### Table of band gaps: crystals that contain antimony

Below are the band gaps of 7 crystals that contain antimony, as calculated using PBE0@PBE in GPAW. The crystal structures were relaxed beforehand with PBEsol. Unlike the other columns, the mean atomic mass is fixed by the formula and not calculated. These results say nothing about whether every crystal listed can be synthesised. Some are known only from calculation.

| crystal | mean atomic mass (u) | band gap (eV) |
|---|---|---|
| NaTlSb2S4 (C2/m) | 74.89 | 1.3 |
| Al5InSb2As4 (Pmm2) | 66.08 | 1.9 |
| Ba2InSbSe5 (Cmc2_1) | 100.68 | 2.0 |
| Li2BiSbO6 (R3) | 44.06 | 4.0 |
| Ba2AlSbO6 (Fm-3m) | 51.94 | 4.0 |
| Sr2AlSbO6 (Fm-3m) | 42.00 | 4.8 |
| Ca2AlSbO6 (Fm-3m) | 32.49 | 5.3 |

The largest band gap belongs to Ca2AlSbO6 (5.3 eV) and the smallest to NaTlSb2S4 (1.3 eV). On the whole, crystals with a larger band gap have a lower mean atomic mass. Ba2InSbSe5 and NaTlSb2S4 are an exception: the band gap of Ba2InSbSe5 is larger (2.0 eV against 1.3 eV), but its mean atomic mass of 100.68 u is higher than that of NaTlSb2S4 (74.89 u). Where a single element is exchanged for its heavier group neighbour, the band gap goes down at each step (Ca2AlSbO6 5.3 eV, Sr2AlSbO6 4.8 eV, Ba2AlSbO6 4.0 eV). For the 4 entries that contain oxygen, the mean band gap is 4.5 eV. The remaining entries have a mean of 1.7 eV.